For 13 crystals of four elements I calculated formation energy and volume per atom with PBEsol. The runs were done in VASP, and the results are in the table.

```
crystal             formation energy (eV/atom)  volume per atom (Å³)
Rb2TaNbO6 (Pm)                         -2.6305                  13.3
Sr2ScAsO6 (P4/mmm)                     -2.5989                  12.2
VIn2PO8 (Amm2)                         -2.1046                  12.9
SrHfCO (P3m1)                          -1.4803                  18.3
Sc2Zr4GaTe2 (Amm2)                     -0.7255                  21.0
Al4NiCuPt2 (Cmmm)                      -0.7097                  13.3
HfVNiSi2 (I-4m2)                       -0.5456                  14.3
Sc2Hf2Cu3Ag (I4mm)                     -0.1439                  17.2
In4Sb2AsP (P222)                       -0.0921                  30.6
AlGa2In3Sb6 (C2)                       -0.0835                  31.7
Cu2HgSiTe4 (Aem2)                      -0.0619                  27.4
In3AsPN (P3m1)                          0.0362                  22.7
AuCSN (P6_3mc)                          0.4515                  20.6
```

Volume per atom ranges from 12.2 Å³ for Sr2ScAsO6 to 31.7 Å³ for AlGa2In3Sb6. Sorting by volume per atom roughly sorts by formation energy as well, with a larger volume per atom usually meaning a higher formation energy. Compare In4Sb2AsP with AuCSN: volume per atom 30.6 Å³ against 20.6 Å³, so In4Sb2AsP has the larger volume per atom. Its formation energy, -0.0921 eV/atom, is still lower than the 0.4515 eV/atom of AuCSN. 4 of the crystals contain oxygen. Their mean volume per atom is 14.2 Å³, compared with 22.1 Å³ for the rest.